Palladium-doped crystals: distance to the site's neighbours and change in volume per atom

The table below holds distance to the site's neighbours and change in volume per atom for 6 palladium-doped crystals. All values were calculated with GFN1-xTB using tblite 0.8.0.

```
crystal  crystal structure                      defect  mean distance to neighbours (Å)  change in volume (%)
Ti                     hcp  Pd-doped, cell of 36 atoms                            2.927                -1.174
Nb                     bcc  Pd-doped, cell of 32 atoms                            2.881                -0.895
Ag                     fcc  Pd-doped, cell of 27 atoms                            2.979                -0.689
Rh                     fcc  Pd-doped, cell of 27 atoms                            2.750                 0.490
Ru                     fcc  Pd-doped, cell of 27 atoms                            2.766                 0.709
RuO2              P4_2/mnm  Pd-doped, cell of 24 atoms                            2.071                 0.747
```

Of all entries, Pd-doped RuO2 has the largest change in volume per atom and Pd-doped Ti the smallest (0.747 % and -1.174 %). Crystals with a larger distance to the site's neighbours mostly have a smaller change in volume per atom. Pd-doped Ag vs Pd-doped Ti: the distance to the site's neighbours of Pd-doped Ag is larger (2.979 Å vs 2.927 Å), its change in volume per atom larger (-0.689 % vs -1.174 %). Contrary to the trend.